## Point defects in crystals that contain cobalt and their maximum shift of a host atom, outward shift of the neighbours, maximum atomic spin moment and density of states near the Fermi level

We calculated the maximum shift of a host atom, outward shift of the neighbours, maximum atomic spin moment and density of states near the Fermi level of 10 point defects in crystals that contain cobalt with PBE. The runs were done in VASP 6.6.1. The table shows the results.

| crystal | crystal structure | defect | max. shift of a host atom (Å) | mean outward shift of neighbours (Å) | max. spin moment of an atom (μB) | DOS within 0.4 eV of the Fermi level (states/eV per atom) |
|---|---|---|---|---|---|---|
| Fe2Co3Pt3 | P-4m2 | Co vacancy (next to 4 Co, 4 Fe and 4 Pt), cell of 31 atoms | 0.1 | -0.01 | 3.0 | 0.952 |
| HfCo2 | cubic Laves | Co-on-Hf antisite, cell of 24 atoms | 0.2 | -0.05 | 1.2 | 1.314 |
| Co9S8 | Fm-3m | S vacancy (4-fold site), cell of 33 atoms | 0.4 | -0.39 | 1.2 | 0.693 |
| CoNi3Si8 | Pmmm | Co-on-Si antisite (next to 2 Co, 2 Ni and 6 Si), cell of 24 atoms | 0.2 | -0.02 | 1.2 | 0.384 |
| ZnCo3Si5 | P3m1 | Co-on-Zn antisite, cell of 36 atoms | 0.1 | -0.06 | 0.8 | 0.509 |
| CaCo2As2 | I4/mmm | Ca vacancy, cell of 24 atoms | 0.0 | 0.00 | 0.6 | 0.666 |
| La2AlCo2As | P4mm | Al vacancy, cell of 23 atoms | 0.1 | 0.08 | 0.5 | 0.939 |
| Al2CoRh | P4/mmm | Rh-on-Co antisite, cell of 32 atoms | 0.0 | 0.04 | 0.4 | 0.345 |
| AlCo | CsCl type | Al-on-Co antisite, cell of 32 atoms | 0.1 | 0.09 | 0.1 | 0.494 |
| TaNbCo4 | F-43m | Ta-on-Co antisite, cell of 24 atoms | 0.1 | 0.04 | 0.0 | 1.401 |

The largest value of the maximum atomic spin moment is 3.0 μB, for the Co vacancy in Fe2Co3Pt3. The smallest is 0.0 μB, for the Ta-on-Co antisite in TaNbCo4. The outward shift of the neighbours and the maximum atomic spin moment tend to move in opposite directions. A larger outward shift of the neighbours mostly goes with a smaller maximum atomic spin moment. One exception is the Co vacancy in Fe2Co3Pt3. It has a larger outward shift of the neighbours than the Co-on-Zn antisite in ZnCo3Si5 (-0.01 Å against -0.06 Å), but a larger maximum atomic spin moment (3.0 μB against 0.8 μB). Among the crystals, 3 contain aluminium. On average, their maximum atomic spin moment is 0.3 μB. The remaining crystals average 1.1 μB.